### Formation energy, effective electron mass and effective hole mass of crystals that contain sulfur

Calculations with PBE+D3(BJ) in VASP gave the formation energy, effective electron mass and effective hole mass of 14 crystals that contain sulfur, which are listed in the table.

```
crystal      structure  formation energy (eV/atom)  electron mass (mₑ)  hole mass (mₑ)
Se8S                P1                      0.0018                0.12           0.260
Sb8Te3Se2S7         Pm                     −0.2687                0.29           0.797
BiSb3Se5S           Cm                     −0.2746                0.14           0.341
Pt2Sn2SeS7        P3m1                     −0.4536                0.39           1.263
InBi3Se3S3         R3m                     −0.4553                0.18           0.584
In6TeSe2S3          Cm                     −0.4816                0.09           0.151
In4Se3S            R3m                     −0.5002                0.08           0.125
BeSnS2              Cm                     −0.5882                0.48           0.467
W3MoTe2SeS5         Pm                     −0.6761                0.60           0.898
Ga7InS8           P3m1                     −0.6929                0.19           0.395
ZrSn4Se2S8        P3m1                     −0.7144                0.58           0.580
Ti3Si4SnS16      I-4m2                     −0.7794                0.60           1.096
Sc3InSe3S3         R3m                     −1.5015                0.58           0.642
HfS2         CdI2 type                     −1.6972                0.55           0.664
```

The formation energy was highest for Se8S and lowest for HfS2, with values of 0.0018 eV/atom and −1.6972 eV/atom. Where the formation energy was higher, the effective electron mass was mostly smaller. An example that did not follow was Sb8Te3Se2S7 against In4Se3S. The formation energy was −0.2687 eV/atom for Sb8Te3Se2S7 and −0.5002 eV/atom for In4Se3S, yet the effective electron mass of Sb8Te3Se2S7 (0.29 mₑ) was larger than that of In4Se3S (0.08 mₑ). W3MoTe2SeS5 compared with HfS2 is an exception too. Although the formation energy of W3MoTe2SeS5 is higher (−0.6761 eV/atom against −1.6972 eV/atom), its effective electron mass is larger: 0.60 mₑ against 0.55 mₑ.